The following table covers 13 crystals of two elements. Their basal-plane product of resistivity and mean free path and Drude plasma energy are not measured values but results of PBE calculations that I carried out with SIESTA. All structures had first been relaxed using PBEsol.

| crystal | structure | basal-plane product of resistivity and mean free path (×10⁻¹⁶ Ω m²) | Drude plasma energy (eV) |
|---|---|---|---|
| WSi2 | I4/mmm | 53.73 | 2.8 |
| WC | WC type | 24.14 | 3.3 |
| Ti2C | R-3m | 10.48 | 3.7 |
| InBi | P4/nmm | 25.45 | 4.1 |
| MoC | WC type | 15.02 | 4.3 |
| CaLi | CsCl type | 11.05 | 5.5 |
| Li3Ga2 | R-3m | 14.24 | 5.7 |
| CuRh | P3m1 | 6.63 | 5.8 |
| CuRh | P4/mmm | 4.02 | 6.8 |
| NaHg2 | P6/mmm | 14.48 | 6.9 |
| NiRu | R-3m | 4.45 | 7.5 |
| CuAu | P4/mmm | 8.01 | 8.4 |
| AuBi | P4/mmm | 8.60 | 8.6 |

The Drude plasma energy ranges from 2.8 eV for WSi2 to 8.6 eV for AuBi. A higher Drude plasma energy usually goes with a smaller basal-plane product of resistivity and mean free path in this table. AuBi does not fit this tendency: its Drude plasma energy is higher than that of CuRh (P4/mmm) (8.6 eV against 6.8 eV), yet its basal-plane product of resistivity and mean free path is larger (8.60 ×10⁻¹⁶ Ω m² against 4.02 ×10⁻¹⁶ Ω m²). The 3 crystals that contain carbon have a mean Drude plasma energy of 3.8 eV, and the others one of 6.2 eV.